### Computed distance to the site's neighbours and substitution energy of fluorine-doped crystals

For 10 fluorine-doped crystals, the table reports the distance to the site's neighbours and substitution energy. These are calculated values: GPAW 26.7.0 was used with PBEsol throughout.

| crystal | crystal structure | defect | mean distance to neighbours (Å) | substitution energy (eV) |
|---|---|---|---|---|
| TiSi3O8 | Immm | F-doped, cell of 36 atoms | 1.994 | 0.5 |
| Rb4HCl3 | P4/mmm | F-doped, cell of 32 atoms | 3.007 | -1.1 |
| Cd2SeS | R3m | F-doped, cell of 28 atoms | 2.671 | -0.5 |
| ScAlCu2O4 | P-3m1 | F-doped, cell of 32 atoms | 1.943 | 1.5 |
| GeO2 | Pnnm | F-doped, −1% biaxial strain in the (100) plane, cell of 24 atoms | 2.059 | 1.2 |
| CdH2O2 | – | F-doped, sheet, cell of 35 atoms | 0.950 | 0.8 |
| Mg3Zn5O8 | Pm | F-doped, cell of 32 atoms | 2.171 | 0.4 |
| HfSnO4 | Cmmm | F-doped, cell of 24 atoms | 2.253 | 0.6 |
| Hf2HC | R-3m | F-doped, cell of 28 atoms | 2.351 | -0.3 |
| C | – | F-doped, sheet, cell of 32 atoms | 2.019 | 4.6 |

There is a tendency, with some exceptions, for the substitution energy to be lower in crystals where the distance to the site's neighbours is larger. Not every pair follows the trend. F-doped C, whose distance to the site's neighbours is larger than that of F-doped CdH2O2 (2.019 Å versus 0.950 Å), has a substitution energy of 4.6 eV, which is higher than the 0.8 eV found for F-doped CdH2O2.

F-doped GeO2 and F-doped TiSi3O8 also go against the tendency. Of the two, F-doped GeO2 has the larger distance to the site's neighbours (2.059 Å versus 1.994 Å), and still its substitution energy is higher, with 1.2 eV for F-doped GeO2 against 0.5 eV for F-doped TiSi3O8. The largest distance to the site's neighbours in the table belongs to F-doped Rb4HCl3, at 3.007 Å. The smallest belongs to F-doped CdH2O2, at 0.950 Å.

For all defects, the charge is zero and the energy is based on exchanging atoms with the pure elements.